### Survey of band gaps in crystals of space group R3m

Calculations with HSEsol in VASP 6.6.1 gave the band gaps of the 11 crystals of space group R3m shown below. All structures had been relaxed with r2SCAN before these calculations. The column of mean atomic mass derives from composition alone.

| crystal | mean atomic mass (u) | band gap (eV) |
|---|---|---|
| Ga2O3 | 37 | 3.69 |
| Zn3AlInO6 | 39 | 2.97 |
| SiC | 20 | 2.87 |
| ZnAlAsS | 50 | 2.14 |
| MnAlSbS | 59 | 1.20 |
| Al2B3As5 | 46 | 1.00 |
| B5SbAs2P2 | 39 | 0.99 |
| AlCdSbS | 73 | 0.89 |
| In2AsP | 84 | 0.67 |
| MgSnN2 | 43 | 0.67 |
| HgCdSe2 | 118 | 0.41 |

Crystals with a larger band gap tend to have a lower mean atomic mass. Compare ZnAlAsS and B5SbAs2P2. The band gap is larger for ZnAlAsS (2.14 eV) than for B5SbAs2P2 (0.99 eV), while the mean atomic mass is higher for ZnAlAsS (50 u) than for B5SbAs2P2 (39 u). No crystal in the table exceeds the band gap of Ga2O3, which is 3.69 eV. None falls below that of HgCdSe2, which is 0.41 eV. Some of these crystals exist only on paper. Calculations of this kind do not show which of them can be made.